# Summary of density, band gap, lattice parameter a and formation energy for crystals of space group I222

Below are the density, band gap, lattice parameter a and formation energy of 11 crystals of space group I222, as calculated using PBE in VASP.

| crystal | density (g/cm³) | band gap (eV) | a (Å) | formation energy (eV/atom) |
|---|---|---|---|---|
| Mg14SiGeN12 | 3.06 | 1.502 | 5.5059 | -0.7111 |
| K4MnZnTe4 | 3.53 | 1.465 | 6.9726 | -0.8264 |
| Na4TaSbAs4 | 3.96 | 1.273 | 6.7804 | -0.3397 |
| Na4NbSbAs4 | 3.47 | 1.217 | 6.7591 | -0.3518 |
| K3NbAg6P2S12 | 3.74 | 1.160 | 6.6551 | -0.5559 |
| K3Nb2Ag6PS12 | 3.78 | 1.039 | 6.6660 | -0.6283 |
| Na4VSbAs4 | 3.39 | 0.905 | 6.5835 | -0.3381 |
| Ba4MgZnAs4 | 4.86 | 0.712 | 6.6766 | -0.9870 |
| GaTlSe2 | 6.51 | 0.293 | 6.7997 | -0.3402 |
| Cs4VInP4 | 3.79 | 0.234 | 6.3111 | -0.4386 |
| GaInTe2 | 5.85 | 0.000 | 7.0057 | -0.2541 |

The density ranges from 3.06 g/cm³ for Mg14SiGeN12 to 6.51 g/cm³ for GaTlSe2. A larger band gap tends to go with a lower density, although not in every case. Na4TaSbAs4 and Na4VSbAs4 are an exception: the band gap of Na4TaSbAs4 is larger (1.273 eV against 0.905 eV), but its density of 3.96 g/cm³ is higher than that of Na4VSbAs4 (3.39 g/cm³). As a rule, PBE gives band gaps smaller than the measured ones.